The values in the table below are the change in volume per atom, substitution energy and distance to the site's neighbours of 9 point defects in crystals that contain tellurium, calculated with PBEsol using the unnamed code.

| crystal | crystal structure | defect | change in volume (%) | substitution energy (eV) | mean distance to neighbours (Å) |
|---|---|---|---|---|---|
| MnCdTe2 | Cm | P-doped, cell of 32 atoms | -3.0 | 0.9 | 2.387 |
| CsRbIn2Te4 | C2 | Se-doped, cell of 32 atoms | -0.8 | -0.4 | 2.622 |
| InCuTe2 | I-42d | Zn-doped, cell of 32 atoms | 1.7 | 0.2 | 2.647 |
| ZnHg2Te3 | C2 | Al-doped, cell of 24 atoms | -1.2 | 0.1 | 2.662 |
| PbTe | rock salt | Ni-doped, cell of 32 atoms | -2.0 | 2.2 | 2.785 |
| ZnCu2GeTe4 | I-4 | In-doped, cell of 32 atoms | 2.3 | 0.5 | 2.795 |
| In4CuAg3Te8 | P-4 | Cd-doped, cell of 32 atoms | -0.6 | 0.2 | 2.803 |
| ScTe | NiAs type | Y-doped, +1% biaxial strain in the (0001) plane, cell of 36 atoms | 0.7 | -0.2 | 3.007 |
| GaCuTe2 | R3m | Pb-doped, cell of 28 atoms | 5.6 | 1.1 | 3.041 |

The distance to the site's neighbours and the change in volume per atom broadly go together here, so that a larger distance to the site's neighbours usually comes with a larger change in volume per atom. Ni-doped PbTe and Se-doped CsRbIn2Te4 go against the trend. With a distance to the site's neighbours of 2.785 Å, Ni-doped PbTe lies above Se-doped CsRbIn2Te4 at 2.622 Å, while its change in volume per atom is smaller, at -2.0 % against -0.8 %. If you separate out the 4 crystals that contain copper, their mean change in volume per atom is 2.2 %, against -1.3 % for the remaining ones. With a distance to the site's neighbours of 2.785 Å, Ni-doped PbTe is almost level with In-doped ZnCu2GeTe4 at 2.795 Å, but the change in volume per atom is -2.0 % for Ni-doped PbTe and 2.3 % for In-doped ZnCu2GeTe4.